Here are density and Fermi velocity for 10 crystals of space group R3m. None of these are measured. They were calculated with PBEsol in VASP 6.6.1.

```
crystal   density (g/cm³)  mean Fermi velocity (×10⁵ m/s)
TiCrSiC              5.02                           2.332
TiMoN2               6.06                           2.403
ZrAs                 6.93                           3.241
Cu2SeBr              5.67                           3.923
ZrTaC               10.43                           4.077
AuSbAsBr             8.03                           5.314
SiPb3                7.63                           6.281
SiPbSb2              6.22                           6.496
PtPbTeSe            10.13                           7.194
MgSiGe               3.48                           7.878
```

- The highest Fermi velocity in the table belongs to MgSiGe. The lowest belongs to TiCrSiC.
- Sorting by density gives no clear order in Fermi velocity. The two look unrelated in this set.
- 3 crystals here contain lead. Their mean Fermi velocity is 6.657 ×10⁵ m/s. For the others, it is 4.167 ×10⁵ m/s.